### Mean nearest-neighbour distance, minimum direct gap, electron affinity and ionisation energy calculated for single layers

This table records the calculated mean nearest-neighbour distance, minimum direct gap, electron affinity and ionisation energy for 10 single layers. All calculations were done with SCAN in VASP.

| crystal | mean nearest-neighbour distance (Å) | minimum direct gap (eV) | electron affinity (eV) | ionisation energy (eV) |
|---|---|---|---|---|
| BN | 1.4423 | 5.3 | 0.8 | 6.048 |
| KI | 3.4865 | 4.8 | 1.2 | 6.006 |
| GeO | 1.9081 | 3.0 | 3.0 | 5.986 |
| SnO2 | 2.0931 | 3.9 | 5.4 | 8.726 |
| CaO | 2.3381 | 2.9 | 1.1 | 3.964 |
| CdCl2 | 2.6446 | 4.6 | 3.8 | 8.378 |
| GaN | 1.8387 | 2.8 | 2.9 | 5.566 |
| Sb2Te3 | 2.9114 | 0.8 | 4.2 | 5.029 |
| PtSnSe4 | 2.5363 | 1.6 | 4.6 | 5.714 |
| ZnCl2 | 2.4549 | 5.4 | 2.8 | 8.173 |

The largest minimum direct gap in the table was found for ZnCl2 (5.4 eV), the smallest minimum direct gap for Sb2Te3 (0.8 eV). Crystals with a larger minimum direct gap mostly had a higher ionisation energy as well. Against this tendency, BN had a larger minimum direct gap than SnO2 (5.3 eV against 3.9 eV) but an ionisation energy that was lower (6.048 eV against 8.726 eV). A nearly equal minimum direct gap did not mean a similar ionisation energy: BN (5.3 eV) and ZnCl2 (5.4 eV) gave an ionisation energy of 6.048 eV and 8.173 eV, respectively.